Point defects in crystals that contain palladium: calculated distance to the site's neighbours, change in volume per atom and density of states near the Fermi level

The following table gives calculated distance to the site's neighbours, change in volume per atom and density of states near the Fermi level for 13 point defects in crystals that contain palladium. The calculations used r2SCAN and were carried out in VASP.

```
crystal,crystal structure,defect,mean distance to neighbours (Å),change in volume (%),DOS within 0.4 eV of the Fermi level (states/eV per atom)
CaPd2,cubic Laves,25% Na,3.19,-1.516,0.43
SrPd2Ge2,I4/mmm,"Si-doped, cell of 25 atoms",2.46,-0.721,0.52
PdPt3Si2Ge2,Pm,25% Ga,2.65,-0.616,0.23
LaPd2Sb2,P4/nmm,"Ca-doped, cell of 30 atoms",3.59,-0.165,0.40
PdPb2,I4/mcm,25% Pt,2.98,0.161,0.45
LaPd2Ge2,I4/mmm,"Sr-doped, cell of 25 atoms",3.36,0.389,0.55
Sr2InPd2,C2/c,25% Pb,2.85,0.692,0.44
CaPd2Ge2,I4/mmm,"Bi-doped, −1.5% biaxial strain in the (001) plane, cell of 25 atoms",2.76,2.156,0.48
In2Cu3Pd3,Pmm2,16.7% Au,2.76,2.525,0.31
Ni4Pd3SiGe4,I4mm,"In-doped, cell of 24 atoms",2.72,3.338,0.45
Pd2PtIrSi4,Pm,25% Cd,2.77,3.699,0.25
NiPd2PtSi4,P4mm,"25% Sb, −2.4% biaxial strain in the (001) plane",2.84,8.987,0.40
Ti3PdSi4,Pm,25% Bi,2.94,14.089,0.53
```

The largest change in volume per atom in the table belongs to Ti3PdSi4 with 25% Bi, and the smallest change in volume per atom belongs to CaPd2 with 25% Na. Comparing the distance to the site's neighbours column with the change in volume per atom column, we find no clear pattern between the two. Group the rows into the 5 crystals that contain silicon and the rest. The first group has a mean change in volume per atom of 5.899 %, the second a mean of 0.440 %.